**Crystals that contain nickel, density, net spin moment per atom and volume per atom**

For each of 12 crystals that contain nickel, the table gives density, net spin moment per atom and volume per atom. These are PBEsol results obtained with SIESTA.

```
crystal      structure  density (g/cm³)  net moment per atom (μB)  volume per atom (Å³)
CoNiPtRu          Pmmm             13.9                       0.6                12.384
SrNi2O6          P-31m              4.6                       0.2                12.019
ZnCr2Ni         P4/mmm              7.8                       1.2                12.092
LiNiO2            R-3m              4.9                       0.2                 8.278
MnNi2Sn        Heusler              9.0                       1.0                13.435
Ni2Pt           P2_1/m             14.2                       0.5                12.155
CoNiCu2           Pmmm              9.4                       0.5                10.834
InNi3       Cu3Au type              9.6                       0.1                12.615
Mn2ZnNi         P4/mmm              7.9                       1.8                12.297
CoNi5             C2/m              9.4                       0.8                10.409
NiCu         CsCl type              9.3                       0.1                10.873
V2NiPt3Si2          Pm             12.2                       0.1                13.664
```

Density and net spin moment per atom show no clear relation in this table. The density of CoNi5 (9.4 g/cm³) is close to that of NiCu (9.3 g/cm³). Their net spin moments per atom differ clearly: 0.8 μB against 0.1 μB.